### Calculated substitution energy and density of states near the Fermi level of point defects in crystals that contain platinum

The table lists the substitution energy and density of states near the Fermi level of 12 point defects in crystals that contain platinum, calculated with PBE+D3(BJ) in VASP 6.6.1.

```
crystal,crystal structure,defect,substitution energy (eV),DOS within 0.4 eV of the Fermi level (states/eV per atom)
Pt3Se4S2,P-3m1,"Al-doped, cell of 36 atoms",-1.14,0.190
PtSnSe4,P-3m1,"I-doped, cell of 24 atoms",0.08,0.264
PtSe2,CdI2 type,"Te-doped, cell of 27 atoms",0.10,0.276
Pt4TeSe6S,P3m1,"As-doped, cell of 48 atoms",0.15,0.278
Pt2SnSe6,P-3m1,"P-doped, cell of 36 atoms",0.39,0.222
Pt3TeSe5,P3m1,"P-doped, cell of 36 atoms",0.40,0.293
TaPt2Se2S4,P-3m1,"P-doped, cell of 36 atoms",0.50,0.332
ZrPtSe4,P-3m1,"In-doped, cell of 24 atoms",0.55,0.308
PtTe,R-3m,"Au-doped, cell of 28 atoms",0.59,0.449
HfPtTeSe3,P3m1,"Ti-doped, cell of 24 atoms",0.80,0.299
PtRhO4,P3m1,"P-doped, cell of 24 atoms",1.70,0.528
TaPtSeS3,P3m1,"N-doped, cell of 24 atoms",3.10,0.360
```

- The substitution energy and the density of states near the Fermi level tend to rise together, with a higher substitution energy usually accompanied by a higher density of states near the Fermi level.
- An exception is seen for P-doped Pt2SnSe6 and Te-doped PtSe2: P-doped Pt2SnSe6 has the higher substitution energy of the two (0.39 eV against 0.10 eV), yet its density of states near the Fermi level is lower (0.222 states/eV per atom against 0.276 states/eV per atom).
- For P-doped PtRhO4, a density of states near the Fermi level of 0.528 states/eV per atom is obtained, the highest in the table. The lowest, 0.190 states/eV per atom, is obtained for Al-doped Pt3Se4S2.

Defect energies are given for neutral defects, with atoms exchanged with the pure elements.